## Results for crystals that contain phosphorus: estimated Vickers hardness and band gap

Below are 9 crystals that contain phosphorus with their estimated Vickers hardness and band gap, each calculated with PBEsol using Quantum ESPRESSO 7.5.

<table>
<tr><th>crystal</th><th>estimated Vickers hardness (GPa)</th><th>band gap (eV)</th></tr>
<tr><td>Al3AsP2 (Imm2)</td><td>6.62</td><td>1.331</td></tr>
<tr><td>Al2Ga2InP5 (I-4m2)</td><td>6.77</td><td>1.230</td></tr>
<tr><td>GaIn2P3 (Imm2)</td><td>5.68</td><td>0.790</td></tr>
<tr><td>Al3SbAsP (Cm)</td><td>5.64</td><td>0.784</td></tr>
<tr><td>B3PN2 (Imm2)</td><td>37.94</td><td>0.472</td></tr>
<tr><td>In3SbAsP (Imm2)</td><td>3.79</td><td>0.000</td></tr>
<tr><td>InB2PN2 (I-4m2)</td><td>17.83</td><td>0.000</td></tr>
<tr><td>InB2AsP2 (P3m1)</td><td>6.43</td><td>0.000</td></tr>
<tr><td>AlGa2SbP2 (P3m1)</td><td>5.85</td><td>0.000</td></tr>
</table>

Knowing the band gap of a crystal here tells you little about its estimated Vickers hardness. Averaged over the 4 crystals that contain aluminium, the band gap is 0.836 eV. For the rest of the table it is 0.252 eV.